For this comparison I took 10 crystals of three elements and calculated their band gap on the k-point mesh and maximum atomic spin moment with PBE+U, using VASP 6.6.1. Gaps under 0.1 eV are given as zero.

\begin{tabular}{lrr}
\hline
crystal & gap on the k-point mesh (eV) & max. spin moment of an atom (μB) \\
\hline
Gd5Fe2B6 (R-3m) & 0.00 & 7.03 \\
Gd2Ge6Sn (C2/m) & 0.00 & 6.93 \\
Eu2ZnAs2 (P6\_3mc) & 0.00 & 6.71 \\
Eu2Pd3P5 (Ibam) & 0.00 & 6.70 \\
EuRe4Ge2 (Pnnm) & 0.00 & 6.66 \\
MnI2O6 (P2\_1) & 2.62 & 4.61 \\
FeCu4F7 (F-43m) & 0.34 & 4.30 \\
FeCo5O8 (R-3m) & 1.67 & 4.26 \\
GaCoO3 (Cmcm) & 0.80 & 2.83 \\
V4B6O15 (R3) & 2.19 & 1.89 \\
\hline
\end{tabular}

If I sort the table by maximum atomic spin moment, Gd5Fe2B6 comes out on top at 7.03 μB and V4B6O15 at the bottom at 1.89 μB. The band gap on the k-point mesh and the maximum atomic spin moment largely move against each other: the larger the one, the smaller the other, as a rule.

MnI2O6 and GaCoO3 break the pattern. With 2.62 eV, MnI2O6 has the larger band gap on the k-point mesh (against 0.80 eV for GaCoO3), while its maximum atomic spin moment of 4.61 μB is larger than the 2.83 μB of GaCoO3. The 4 crystals that contain oxygen average 3.40 μB in maximum atomic spin moment. The remaining ones average 6.39 μB.